The table lists the formation energy and volume per atom of 14 crystals that contain aluminium, calculated with PBEsol in VASP. The mean atomic mass in the table was obtained directly from the formula and not from the calculations.

```
crystal,structure,formation energy (eV/atom),volume per atom (Å³),mean atomic mass (u)
LiAl,WC type,-0.10,15.92,16.96
AlCuF4,Cmmm,-2.56,11.99,27.75
AlInBN3,P3m1,-0.46,10.50,32.44
Al3Ni,R-3m,-0.24,14.20,34.91
Ti2NbAl9,C2/m,-0.42,15.60,35.96
Al4Ga4SbN7,Cm,-0.67,12.53,37.91
LaAlO3,R3m,-3.11,13.41,42.78
AlB2Sb2P,P3m1,0.24,18.02,53.85
Al3NiRu2,P4/mmm,-0.67,12.76,56.96
Al2InBSb3P,Amm2,0.06,24.86,71.98
Al6PtRh4Ir,P4/mmm,-1.04,13.39,80.07
Al4GaTl3,R-3m,0.26,21.57,98.85
Al4Pt2W3,C222,-0.09,15.07,116.62
AlPtW6,P-4m2,-0.04,15.40,165.64
```

A higher formation energy was, as a rule, accompanied by a larger volume per atom. Against this tendency, the formation energy of AlInBN3 (-0.46 eV/atom) exceeded that of LaAlO3 (-3.11 eV/atom), while the volume per atom of AlInBN3, at 10.50 Å³, was smaller than that of LaAlO3, at 13.41 Å³.